The table below gives the band gap and lattice parameter a for 7 crystals of space group R-3. All numbers come from PBEsol+D3(BJ) calculations run in SIESTA.

```
crystal	band gap (eV)	a (Å)
AlGaS3	1.670	6.0646
ZnSiO3	4.247	4.7573
CdGeO3	1.525	5.1548
ZnSnO3	1.303	5.3289
GaInS3	0.524	6.3380
ZnGeO3	2.343	5.0016
ZnCdC2O6	3.415	4.8014
```

GaInS3 has a lattice parameter a of 6.3380 Å. This is the largest lattice parameter a in the table. ZnSiO3 has the smallest lattice parameter a, at 4.7573 Å. The lattice parameter a and the band gap seem to move in opposite directions. There may be exceptions to this. Comparing AlGaS3 and CdGeO3 shows an exception. The lattice parameter a is larger for AlGaS3 (6.0646 Å) than for CdGeO3 (5.1548 Å). The band gap, however, is larger for AlGaS3 (1.670 eV) than for CdGeO3 (1.525 eV).